Calculated density of states near the Fermi level, mean nearest-neighbour distance, degree of spin polarisation near the Fermi level and maximum atomic spin moment of crystals that contain neodymium

The data cover 7 crystals that contain neodymium. Their density of states near the Fermi level, mean nearest-neighbour distance, degree of spin polarisation near the Fermi level and maximum atomic spin moment were computed in the unnamed plane-wave code at the PBEsol level.

| crystal | structure | DOS within 0.2 eV of the Fermi level (states/eV per atom) | mean nearest-neighbour distance (Å) | degree of spin polarisation (%) | max. spin moment of an atom (μB) |
|---|---|---|---|---|---|
| NdSmZn2 | Heusler | 3.853 | 3.13 | 85 | 5.7 |
| NdSm | NiAs type | 6.852 | 3.56 | 83 | 6.1 |
| NdFeAsO | P4/nmm | 1.951 | 2.28 | 82 | 2.8 |
| NdSmMg2 | Heusler | 4.094 | 3.36 | 81 | 5.8 |
| Li2NdSm | Heusler | 4.316 | 3.31 | 81 | 6.0 |
| CaNdMg4 | F-43m | 1.627 | 3.24 | 51 | 3.6 |
| Nd2AlFeO6 | Fm-3m | 1.798 | 2.01 | 49 | 3.1 |

The maximum atomic spin moment mostly rises with the mean nearest-neighbour distance. Crystals with a larger mean nearest-neighbour distance usually show a larger maximum atomic spin moment. NdFeAsO and Nd2AlFeO6 go against this tendency. NdFeAsO has the larger mean nearest-neighbour distance of the two (2.28 Å against 2.01 Å). Yet its maximum atomic spin moment is smaller (2.8 μB against 3.1 μB). Among these crystals, the mean nearest-neighbour distance is largest for NdSm (3.56 Å). It is smallest for Nd2AlFeO6 (2.01 Å).